### Data on crystals that contain arsenic: estimated Vickers hardness, band gap and transverse speed of sound

All estimated Vickers hardness, band gap and transverse speed of sound values for the 6 crystals that contain arsenic below were calculated in VASP 6.6.1 at the PBEsol level.

```
crystal      structure  estimated Vickers hardness (GPa)  band gap (eV)  transverse speed of sound (km/s)
Al3SbAs2          Imm2                              5.32           0.96                             3.000
Al2Ga2SbAs3       Cmm2                              5.67           0.38                             2.853
Ga3SbAs2          Imm2                              5.73           0.00                             2.645
Al2AsP          P2_1/m                              5.76           0.35                             3.584
Ga2InAsP2        I-4m2                              6.27           0.70                             2.947
Ga6AsN5           P31m                             13.12           0.99                             3.783
```

The band gap and the transverse speed of sound tend to rise together: where the band gap is larger, the transverse speed of sound is mostly higher too. The tendency does not hold for every pair. Ga2InAsP2 has the larger band gap (0.70 eV against 0.35 eV for Al2AsP), yet its transverse speed of sound of 2.947 km/s is lower than that of Al2AsP, at 3.584 km/s.

Measured band gaps are usually larger than the ones PBEsol gives.